For this screening we calculated the distance to the site's neighbours, gap between filled and empty levels, change in volume per atom and substitution energy of 7 tellurium-doped crystals that contain selenium using PBEsol as implemented in VASP, and the results are collected in the table.

```
crystal     crystal structure                      defect  mean distance to neighbours (Å)  gap between filled and empty levels (eV)  change in volume (%)  substitution energy (eV)
MgSe                 wurtzite  Te-doped, cell of 36 atoms                            2.743                                     2.422                   1.4                      0.91
CaSe                rock salt  Te-doped, cell of 32 atoms                            3.037                                     1.817                   1.5                      0.99
Al2Se3                     Cc  Te-doped, cell of 30 atoms                            2.526                                     1.437                   1.5                      0.87
AlCuSe2                 I-42d  Te-doped, cell of 32 atoms                            2.553                                     0.924                   1.5                      0.79
MgHgSe2                P6_3mc  Te-doped, cell of 32 atoms                            2.748                                     0.194                   1.4                      0.68
Ag2Se              P2_12_12_1  Te-doped, cell of 24 atoms                            2.799                                     0.000                   2.1                      0.14
Cu2ZnSnSe4              I-42m  Te-doped, cell of 32 atoms                            2.859                                     0.000                   2.1                      1.89
```

The change in volume per atom and the gap between filled and empty levels pull in opposite directions. A larger change in volume per atom usually means a smaller gap between filled and empty levels. An exception to this trend shows up with Te-doped CaSe and Te-doped MgHgSe2. Although Te-doped CaSe has the larger change in volume per atom of the two (1.5 % against 1.4 %), its gap between filled and empty levels is larger, at 1.817 eV against 0.194 eV. The energies below are for neutral defects, taking the pure elements as the source and sink of atoms.